## The shear modulus and maximum zone-centre phonon frequency without LO shift of crystals of space group Imma

Below are calculated shear modulus and maximum zone-centre phonon frequency without LO shift for 11 crystals of space group Imma. The calculations used SevenNet-0 and ran in SevenNet 0.13.0.

| crystal | shear modulus (GPa) | max. phonon at Γ, no LO shift (cm⁻¹) |
|---|---|---|
| BaZrTi2O7 | 68 | 883.2 |
| HfVW | 28 | 149.7 |
| ScZnGaO4 | 60 | 629.2 |
| TiMnZnO4 | 50 | 602.6 |
| SrCuPt | 30 | 181.6 |
| WMoSi4 | 60 | 359.2 |
| ZnCdSiO4 | 59 | 707.7 |
| SrPbO3 | 42 | 567.0 |
| SrPtRu | 41 | 199.0 |
| LiCuPt | 39 | 328.0 |
| TiMnCo | 46 | 356.0 |

The maximum zone-centre phonon frequency without LO shift and the shear modulus tend to rise together. Where the maximum zone-centre phonon frequency without LO shift is higher, the shear modulus is usually higher too. The tendency does not hold for TiMnZnO4 and WMoSi4. With 602.6 cm⁻¹ against 359.2 cm⁻¹, TiMnZnO4 has the higher maximum zone-centre phonon frequency without LO shift, but with 50 GPa against 60 GPa, its shear modulus is lower.